### Values of distance to the site's neighbours, change in volume per atom and density of states near the Fermi level for point defects in crystals that contain palladium

The distance to the site's neighbours, change in volume per atom and density of states near the Fermi level shown here for 14 point defects in crystals that contain palladium come from r2SCAN calculations run in VASP 6.6.1.

| crystal | crystal structure | defect | mean distance to neighbours (Å) | change in volume (%) | DOS within 0.4 eV of the Fermi level (states/eV per atom) |
|---|---|---|---|---|---|
| TiPdPt2Si4 | Pm | 12.5% Sb | 2.7450 | 4.4 | 0.494 |
| SrPd3O4 | Pm-3n | P-doped, cell of 32 atoms | 2.1589 | 3.4 | 0.245 |
| Fe6CoNi2Pd | P4mm | 16.7% Ga | 2.7726 | 1.8 | 0.653 |
| CuPd2Sn | P4/mmm | 25% Pb | 2.8426 | 1.5 | 0.384 |
| LaPd2As2 | I4/mmm | Au-doped, cell of 25 atoms | 2.6389 | 1.1 | 0.323 |
| LiMgPdSn | F-43m | 12.5% In | 2.8015 | 0.8 | 0.241 |
| SrPd5 | P6/mmm | Ba-doped, cell of 36 atoms | 3.3981 | 0.7 | 0.812 |
| Pd5SnP | P4/mmm | Sb-doped, cell of 28 atoms | 2.8588 | 0.3 | 0.421 |
| PdPtGe | Pm | 11.1% Zn | 2.7897 | 0.2 | 0.187 |
| LaPd2Ge2 | I4/mmm | 10% Ga | 2.5311 | 0.1 | 0.562 |
| CdPd5Se | P4/mmm | 5% Pt | 2.8094 | 0.0 | 0.342 |
| Al2Pd | antifluorite | 12.5% Pt | 2.5501 | 0.0 | 0.377 |
| Fe2Pd3Pt3 | P4mm | 25% Cu | 2.7413 | -0.4 | 0.760 |
| PdBi | NiAs type | 12.5% Sb | 2.7403 | -1.1 | 0.456 |

At 3.3981 Å, the distance to the site's neighbours of Ba-doped SrPd5 is the largest distance to the site's neighbours here. The smallest distance to the site's neighbours is that of P-doped SrPd3O4, at 2.1589 Å. For this set, the density of states near the Fermi level and the distance to the site's neighbours look largely unrelated. Compare P-doped SrPd3O4 and LiMgPdSn with 12.5% In: almost the same density of states near the Fermi level, at 0.245 states/eV per atom and 0.241 states/eV per atom, but a distance to the site's neighbours of 2.1589 Å against 2.8015 Å.